Calculated minimum direct gap and ionisation energy of films with (11-20) faces

Table 1 lists the minimum direct gap and ionisation energy of 15 films with (11-20) faces, calculated at the RPBE level with GPAW. The crystal structures used here had previously been relaxed with PBEsol.

```
crystal           crystal structure                    film  minimum direct gap (eV)  ionisation energy (eV)
CdZnS2(11-20)                  P3m1                   3.9 Å                      3.0                    6.15
GaAlP2(11-20)                   R3m                   3.9 Å                      2.2                    5.76
GaAlN2(11-20)                  P3m1                   9.4 Å                      2.4                    5.68
CdSe(11-20)                wurtzite                  10.8 Å                      1.6                    5.67
ScGaIn2N4(11-20)                  –  7 Å, Ga at the surface                      1.5                    5.56
ScAgS2(11-20)                   R3m                   7.4 Å                      1.7                    5.54
AlAs(11-20)                wurtzite                   4.0 Å                      2.2                    5.46
ScAlIn2N4(11-20)                  –  7 Å, Al at the surface                      1.5                    5.43
Hg2SeS(11-20)                  P3m1                   4.3 Å                      1.7                    5.33
ZnCdTe2(11-20)                  R3m                   6.6 Å                      1.8                    5.11
AlN(11-20)                 P6_3/mmc                   6.6 Å                      2.1                    4.76
In2SbN(11-20)                   R3m                   3.9 Å                      1.2                    4.63
GaInAsN(11-20)                 P3m1                   7.2 Å                      0.5                    4.53
Mg2AsCl(11-20)                  R3m                  10.9 Å                      0.8                    4.46
YScIn2N4(11-20)                   –   7 Å, Y at the surface                      1.3                    4.07
```

- Among the crystals listed, the largest minimum direct gap is found for CdZnS2(11-20), at 3.0 eV, while GaInAsN(11-20) has the smallest, at 0.5 eV.
- There is a clear tendency for the ionisation energy to be higher in crystals whose minimum direct gap is larger.
- For AlN(11-20) and ScGaIn2N4(11-20), the trend does not hold: the minimum direct gap is 2.1 eV for AlN(11-20) and 1.5 eV for ScGaIn2N4(11-20), whereas the ionisation energy is 4.76 eV and 5.56 eV, respectively, so the ionisation energy of AlN(11-20) is lower.
- Of the crystals in the table, 5 contain indium. Their mean minimum direct gap is 1.2 eV, whereas that of the others is 1.9 eV.